# Crystals of two elements: mean nearest-neighbour distance, longitudinal speed of sound and Poisson's ratio

The mean nearest-neighbour distance, longitudinal speed of sound and Poisson's ratio below are computed values. We got them with PBEsol+U in SIESTA, for 6 crystals of two elements.

| crystal | structure | mean nearest-neighbour distance (Å) | longitudinal speed of sound (km/s) | Poisson's ratio |
|---|---|---|---|---|
| SnO | rock salt | 2.5328 | 4.619 | 0.3707 |
| MnF2 | P4_2/mnm | 2.1042 | 5.923 | 0.3649 |
| ZnO | rock salt | 2.1288 | 5.854 | 0.3280 |
| NiO | rock salt | 2.0924 | 7.209 | 0.2918 |
| NiO | R-3m | 2.0861 | 7.469 | 0.2798 |
| MgO | rock salt | 2.1200 | 9.459 | 0.1622 |

For the mean nearest-neighbour distance, the two ends are SnO at 2.5328 Å and NiO (R-3m) at 2.0861 Å. Put the longitudinal speed of sound next to the mean nearest-neighbour distance. Mostly, when one goes up, the other goes down. The trend isn't perfect. Compare MgO with NiO (rock salt). Longitudinal speed of sound: 9.459 km/s and 7.209 km/s. Mean nearest-neighbour distance: 2.1200 Å and 2.0924 Å. So MgO has the higher longitudinal speed of sound, but its mean nearest-neighbour distance is larger.